**Results for crystals that contain zirconium: mean nearest-neighbour distance, Poisson's ratio and bulk modulus**

Below are mean nearest-neighbour distance, Poisson's ratio and bulk modulus of 7 crystals that contain zirconium. All values come from MACE-MPA-0 calculations run in MACE.

<table>
<tr><th>crystal</th><th>structure</th><th>mean nearest-neighbour distance (Å)</th><th>Poisson's ratio</th><th>bulk modulus (GPa)</th></tr>
<tr><td>Zr2AuIrSn2</td><td>R3m</td><td>2.7341</td><td>0.313</td><td>112.6</td></tr>
<tr><td>ZrSnS4</td><td>Imma</td><td>2.5845</td><td>0.259</td><td>39.6</td></tr>
<tr><td>Zr2HfMoS8</td><td>C2/m</td><td>2.5049</td><td>0.267</td><td>35.6</td></tr>
<tr><td>ZrVS4</td><td>Pc</td><td>2.4469</td><td>0.345</td><td>83.8</td></tr>
<tr><td>MgZrHfO5</td><td>Amm2</td><td>2.0436</td><td>0.307</td><td>129.3</td></tr>
<tr><td>ZrTi2NbGe4O16</td><td>I222</td><td>1.9374</td><td>0.345</td><td>160.1</td></tr>
<tr><td>ZrHfTiSiO8</td><td>I-4m2</td><td>1.8004</td><td>0.345</td><td>198.3</td></tr>
</table>

The Poisson's ratio and the bulk modulus tend to rise together, with some exceptions. ZrVS4 and MgZrHfO5 run against this: ZrVS4 has the higher Poisson's ratio (0.345 against 0.307), yet its bulk modulus is lower, 83.8 GPa against 129.3 GPa. Averaged over the 3 crystals that contain sulfur, the Poisson's ratio is 0.290, against 0.328 for the remaining ones.